The following table holds the maximum atomic spin moment and gap between filled and empty levels of 11 point defects in crystals that contain oxygen. All values come from calculations with PBEsol in SIESTA 5.4.2. We take the crystal structures as relaxed with r2SCAN and do not relax them again.

```
crystal      crystal structure                                      defect  max. spin moment of an atom (μB)  gap between filled and empty levels (eV)
SrTiO3                  I4/mcm                  Mn-doped, cell of 40 atoms                             2.594                                       1.4
MoPO5                     P4/n                Mo vacancy, cell of 27 atoms                             1.777                                       0.6
ZnO                   wurtzite                  Mo-doped, cell of 36 atoms                             1.582                                       0.0
BSbO4                 I4_1/amd                                    12.5% Mo                             0.712                                       0.0
Ba3SrMo4O16                 P1                   F-doped, cell of 48 atoms                             0.677                                       0.4
ZnWO4                     P2/c                                     6.25% N                             0.665                                       0.7
YTaO4                     P2/c                                     6.25% N                             0.648                                       0.5
Rb3As5O9                  P31m                  Si-doped, cell of 34 atoms                             0.621                                       1.6
Al2O3                      R3m  Al vacancy (5-fold site), cell of 34 atoms                             0.486                                       0.0
Sr3P2O8                   R-3m                                     3.12% F                             0.452                                       1.2
Na2TaO3                   C2/m                  Pb-doped, cell of 36 atoms                             0.142                                       0.0
```

The gap between filled and empty levels does not follow the maximum atomic spin moment in any clear way across these crystals. The mean gap between filled and empty levels is 1.0 eV among the 3 crystals that contain strontium and 0.4 eV among the others.